Calculated change in volume per atom and distance to the site's neighbours for point defects in crystals that contain arsenic

For 12 point defects in crystals that contain arsenic, change in volume per atom and distance to the site's neighbours were calculated with r2SCAN in VASP and are given in the table.

| crystal | crystal structure | defect | change in volume (%) | mean distance to neighbours (Å) |
|---|---|---|---|---|
| In3As2P | Imm2 | 16.7% Ge | -1.448 | 2.490 |
| GaB2As3 | Imm2 | 25% C | -0.454 | 2.103 |
| AlGa5As2N4 | P3m1 | C-doped, cell of 36 atoms | -0.355 | 2.006 |
| Nb3As | Pm-3n | 12.5% Ge | 0.172 | 2.868 |
| BAs | zinc blende | Cd-doped, cell of 54 atoms | 3.097 | 2.392 |
| Al5SbAs2P2 | Imm2 | Ge-doped, cell of 30 atoms | 0.915 | 2.433 |
| In5As4P | R3m | Sb-doped, cell of 30 atoms | 1.480 | 2.778 |
| Ga4SbAsP2 | Amm2 | Si-doped, cell of 32 atoms | -0.365 | 2.418 |
| In3AsP2 | P-3m1 | 8.33% Cd | -0.209 | 2.797 |
| Mg4AsBr3Cl2 | P-62m | S-doped, cell of 30 atoms | 0.499 | 2.394 |
| AlGa4As5 | R3m | Fe-doped, cell of 30 atoms | -0.105 | 2.428 |
| GaInAs2 | Cm | 8.33% S | 0.656 | 2.585 |

In distance to the site's neighbours, the table spanned 2.006 Å (C-doped AlGa5As2N4) to 2.868 Å (Nb3As with 12.5% Ge). In this set, distance to the site's neighbours and change in volume per atom appeared unrelated. Although Cd-doped BAs and S-doped Mg4AsBr3Cl2 were close in distance to the site's neighbours (2.392 Å, 2.394 Å), their change in volume per atom was not: 3.097 % for Cd-doped BAs, 0.499 % for S-doped Mg4AsBr3Cl2.